A look at the maximum atomic spin moment, distance to the site's neighbours and substitution energy of rhodium-doped crystals

Here are 10 rhodium-doped crystals, each with its maximum atomic spin moment, distance to the site's neighbours and substitution energy. None of these numbers is measured. They come from PBEsol calculations that I ran in the unnamed plane-wave code.

```
crystal    crystal structure                      defect  max. spin moment of an atom (μB)  mean distance to neighbours (Å)  substitution energy (eV)
LiNbO3                   R3c  Rh-doped, cell of 40 atoms                              0.86                           1.9571                       8.4
TiO2                I4_1/amd  Rh-doped, cell of 30 atoms                              0.52                           1.9633                       8.3
Si3N4                 P6_3/m  Rh-doped, cell of 42 atoms                              0.39                           1.9495                       7.2
MgO                rock salt  Rh-doped, cell of 54 atoms                              0.68                           2.1812                       6.0
VO2                 P4_2/mnm  Rh-doped, cell of 24 atoms                              0.78                           1.9933                       4.3
LiLa2FeO6                R-3  Rh-doped, cell of 40 atoms                              2.20                           1.9320                       2.4
FeNi3             Cu3Au type  Rh-doped, cell of 32 atoms                              2.91                           2.5029                       0.7
TaCo4Ir                F-43m  Rh-doped, cell of 24 atoms                              1.31                           2.3993                       0.5
CoNi4Ru3                P2/m  Rh-doped, cell of 32 atoms                              1.75                           2.5830                       0.1
FeCo2Si              Heusler  Rh-doped, cell of 32 atoms                              2.73                           2.4790                       0.1
```

Rh-doped FeNi3 has the largest maximum atomic spin moment here (2.91 μB), while Rh-doped Si3N4 sits at the other end with 0.39 μB. Crystals with a higher substitution energy mostly turn out to have a smaller maximum atomic spin moment. Rh-doped FeNi3 and Rh-doped CoNi4Ru3 break the pattern. With 0.7 eV, Rh-doped FeNi3 has the higher substitution energy (against 0.1 eV for Rh-doped CoNi4Ru3), while its maximum atomic spin moment of 2.91 μB is larger than the 1.75 μB of Rh-doped CoNi4Ru3. If I separate the 3 crystals that contain iron from the others, their mean maximum atomic spin moment comes to 2.61 μB, compared with 0.90 μB.

All defects here are neutral, and I give their energies for atoms exchanged with the pure elements.